For 6 films with (110) faces, the table gives the band gap, ionisation energy and electron affinity as calculated with PBE+D3. The calculations were run in GPAW 26.7.0. The crystal structures used here were relaxed beforehand with r2SCAN.

| crystal | crystal structure | film | band gap (eV) | ionisation energy (eV) | electron affinity (eV) |
|---|---|---|---|---|---|
| SiO2(110) | rutile | 11.9 Å | 3.97 | 7.822 | 3.9 |
| SiGeO4(110) | C222_1 | 14.9 Å | 4.31 | 8.181 | 3.9 |
| AlN(110) | zinc blende | 6.2 Å | 2.53 | 5.678 | 3.1 |
| AgGaS2(110) | I-42d | 6.1 Å | 2.00 | 5.962 | 4.0 |
| InAs(110) | zinc blende | 10.7 Å | 0.71 | 4.750 | 4.0 |
| MgSnAs2(110) | I-42d | 4.3 Å | 1.31 | 5.422 | 4.1 |

As a general tendency, the electron affinity and the band gap move in opposite directions: crystals whose electron affinity is larger usually have a smaller band gap. One exception is SiGeO4(110) compared with AlN(110): its electron affinity is larger, 3.9 eV against 3.1 eV, but its band gap of 4.31 eV is larger than the 2.53 eV of AlN(110).